# Debye temperature, bulk modulus and shear modulus across a set of crystals of space group Imma

Each row of the table is one of 12 crystals of space group Imma, and the columns give the Debye temperature, bulk modulus and shear modulus. These numbers were not measured but calculated, with PET-OMat-S in UPET.

| crystal | elastic Debye temperature (K) | bulk modulus (GPa) | shear modulus (GPa) |
|---|---|---|---|
| NbCoCu | 410.09 | 179.09 | 76.78 |
| NbCoAg | 341.05 | 156.53 | 60.26 |
| LuCoRh | 265.96 | 131.58 | 46.87 |
| Co2PtO4 | 360.03 | 130.18 | 45.94 |
| NaMnFeO4 | 492.43 | 119.67 | 45.06 |
| LaAlRu | 268.46 | 92.00 | 35.08 |
| CeFeRu | 190.09 | 110.76 | 20.26 |
| Li2NiP2O7 | 376.99 | 30.65 | 19.00 |
| SrTiMnSe4 | 226.11 | 45.58 | 18.55 |
| ZnSiH6 | 445.86 | 24.81 | 16.47 |
| Li2ZrTi | 275.55 | 29.59 | 16.10 |
| CeCoRu | 144.73 | 128.78 | 11.88 |

Of all the crystals in the table, NbCoCu has the highest shear modulus, at 76.78 GPa, and CeCoRu has the lowest shear modulus, at 11.88 GPa. As a rule, crystals with a higher shear modulus also have a higher bulk modulus, though the rule does not hold in every case. Li2NiP2O7 does not follow this pattern. Its shear modulus of 19.00 GPa is higher than the 11.88 GPa of CeCoRu, yet its bulk modulus, 30.65 GPa, is lower than that of CeCoRu (128.78 GPa). We can split the table into two groups. The 5 crystals that contain cobalt have an average shear modulus of 48.35 GPa, and the other crystals average 24.36 GPa.